Lattice parameters a for a set of crystals with the zinc-blende structure

For 12 crystals with the zinc-blende structure, the table gives the lattice parameters a as obtained from PBE calculations carried out with VASP. No calculation enters the mean atomic mass. It follows from the formula of each crystal.

| crystal | a (Å) | mean atomic mass (u) |
|---|---|---|
| CoC | 4.266 | 35 |
| MoF | 4.890 | 57 |
| BSe | 4.954 | 45 |
| InH | 5.216 | 58 |
| IrS | 5.280 | 112 |
| AlNi | 5.367 | 43 |
| GaP | 5.505 | 50 |
| TiAl | 6.019 | 37 |
| HfSi | 6.054 | 103 |
| BiP | 6.503 | 120 |
| AgI | 6.623 | 117 |
| CsAg | 8.523 | 120 |

There is a general tendency in the table for the mean atomic mass to be higher when the lattice parameter a is larger. An exception is found in TiAl and MoF, where the crystal with the larger lattice parameter a, TiAl (6.019 Å against 4.890 Å), has the lower mean atomic mass, 37 u against 57 u. One more exception involves AlNi and InH. If we compare the two, the lattice parameter a of AlNi is larger, 5.367 Å against 5.216 Å. Its mean atomic mass, however, is lower: 43 u for AlNi and 58 u for InH. Of the crystals listed, CsAg has the largest lattice parameter a, 8.523 Å, and CoC the smallest, 4.266 Å.